**Crystals of four elements: volume per atom, formation energy, density of states near the Fermi level and density**

For 11 crystals of four elements, the volume per atom, formation energy, density of states near the Fermi level and density were calculated with r2SCAN in VASP. The results are listed in the table below.

\begin{tabular}{lrrrrr}
\hline
crystal & structure & volume per atom (Å³) & formation energy (eV/atom) & DOS within 0.2 eV of the Fermi level (states/eV per atom) & density (g/cm³) \\
\hline
CoPdBiAs & Pmm2 & 18.1 & -0.032 & 0.687 & 10.3 \\
ZrHfCo4Si4 & C2/m & 13.2 & -0.740 & 0.439 & 7.8 \\
InAu2SnSb & P3m1 & 24.5 & -0.074 & 0.435 & 10.2 \\
CaFePF & P4/nmm & 14.5 & -2.047 & 0.435 & 4.2 \\
TiNbVSi6 & P2 & 13.7 & -0.493 & 0.280 & 4.8 \\
Hg2SnTe2Se & P-3m1 & 27.7 & -0.157 & 0.270 & 8.5 \\
TiNbPb2O6 & Pmm2 & 12.9 & -2.416 & 0.253 & 8.4 \\
SrCaTa2O6 & P4/mmm & 13.0 & -3.093 & 0.236 & 7.5 \\
CoPtIr2Si4 & Pm & 13.8 & -0.667 & 0.214 & 11.3 \\
Al3NiCuPt & Amm2 & 13.0 & -0.665 & 0.202 & 8.5 \\
Sc2ZnGeO6 & P4/mmm & 10.5 & -2.134 & 0.138 & 5.1 \\
\hline
\end{tabular}

Hg2SnTe2Se has the largest volume per atom in the table (27.7 Å³). The smallest volume per atom is found for Sc2ZnGeO6 (10.5 Å³). There is a general tendency for the volume per atom to be larger where the formation energy is higher. The tendency does not hold for Al3NiCuPt and CaFePF. The formation energy of Al3NiCuPt, -0.665 eV/atom, is higher than that of CaFePF, -2.047 eV/atom, but its volume per atom, 13.0 Å³, is smaller than the 14.5 Å³ of CaFePF. Of the crystals in the table, 3 contain oxygen. Their mean volume per atom is 12.1 Å³, against 17.3 Å³ for the remaining crystals.